Crystals of two elements: density of states near the Fermi level, formation energy and density

The values below are calculated with r2SCAN in the unnamed code and cover the density of states near the Fermi level, formation energy and density of 10 crystals of two elements.

| crystal | structure | DOS within 0.2 eV of the Fermi level (states/eV per atom) | formation energy (eV/atom) | density (g/cm³) |
|---|---|---|---|---|
| AlP | WC type | 0.3 | −0.1372 | 2.9 |
| Sc3O | P6_322 | 1.3 | −1.5770 | 3.5 |
| Al2Co | antifluorite | 0.6 | −0.1992 | 4.2 |
| Ti3In | Pm-3n | 1.2 | −0.1794 | 6.0 |
| Ti3Sn | Pm-3n | 1.6 | −0.3212 | 6.1 |
| Sn3Sb | I-42d | 0.4 | 0.1110 | 7.1 |
| RuB2 | Pmmn | 0.2 | −0.3127 | 7.6 |
| FeMo | CsCl type | 0.7 | 0.2230 | 9.2 |
| ThPb | CsCl type | 1.7 | −0.2853 | 12.0 |
| BaAu5 | P6/mmm | 0.4 | −0.3691 | 13.4 |

No consistent trend links the density of states near the Fermi level to the formation energy among the crystals listed. The highest formation energy belongs to FeMo, with 0.2230 eV/atom. At the other end, the formation energy of Sc3O is lowest, with −1.5770 eV/atom.